**Table of gap between filled and empty levels and defect formation energy for point defects in crystals that contain oxygen**

Using VASP with r2SCAN, we calculated the gap between filled and empty levels and defect formation energy for 16 point defects in crystals that contain oxygen. The table shows what came out.

```
crystal    crystal structure                                            defect  gap between filled and empty levels (eV)  defect formation energy (eV)
GeO2                   I-42d                       O vacancy, cell of 23 atoms                                       4.3                          0.52
SrSiO3      cubic perovskite                  O interstitial, cell of 41 atoms                                       4.2                          3.25
Y2Sc4O9                   R3  Sc-on-Y antisite (7-fold site), cell of 60 atoms                                       4.1                          0.29
BaTiSi3O9              P-6c2               Ti-on-Si antisite, cell of 28 atoms                                       3.7                         -0.06
NaLiNb2O6                 R3               Na-on-Li antisite, cell of 40 atoms                                       3.6                          0.32
Ti2SiGeO8                 C2         O vacancy (site 1 of 4), cell of 23 atoms                                       3.6                          3.87
CdSi2SnO6               C2/c               Sn-on-Cd antisite, cell of 40 atoms                                       3.0                          0.99
ScInSi2O7                 C2                 Si interstitial, cell of 34 atoms                                       2.4                          3.88
Mg5ZnO6                 P31m         O vacancy (site 2 of 3), cell of 35 atoms                                       2.3                          6.82
ZrSi3O8                 Cmmm        O vacancy (next to 3 Si), cell of 23 atoms                                       1.5                          6.51
Si3GeO8                   C2        Si vacancy (site 1 of 2), cell of 23 atoms                                       1.5                         16.04
HfGeO4                I4_1/a                      Ge vacancy, cell of 23 atoms                                       1.3                         11.01
Mg2ZnCdO4             P4/mmm               Cd-on-Zn antisite, cell of 32 atoms                                       1.0                          0.68
Cs3NbO8                I-42m       Cs vacancy (12-fold site), cell of 47 atoms                                       0.0                          4.35
K2TaNbO6               Fm-3m                      Ta vacancy, cell of 39 atoms                                       0.0                         18.98
KNaNbSbO6              F-43m                      Na vacancy, cell of 39 atoms                                       0.0                          4.58
```

The defect formation energy and the gap between filled and empty levels mostly move in opposite directions here. Not every pair fits. The Si vacancy in Si3GeO8 has a defect formation energy of 16.04 eV and the Cs vacancy in Cs3NbO8 one of 4.35 eV, so the defect formation energy of the Si vacancy in Si3GeO8 is higher, but the gap between filled and empty levels of the Si vacancy in Si3GeO8 is larger: 1.5 eV, compared with 0.0 eV for the Cs vacancy in Cs3NbO8. The defects considered here are neutral, with energies given for atoms exchanged with the pure elements.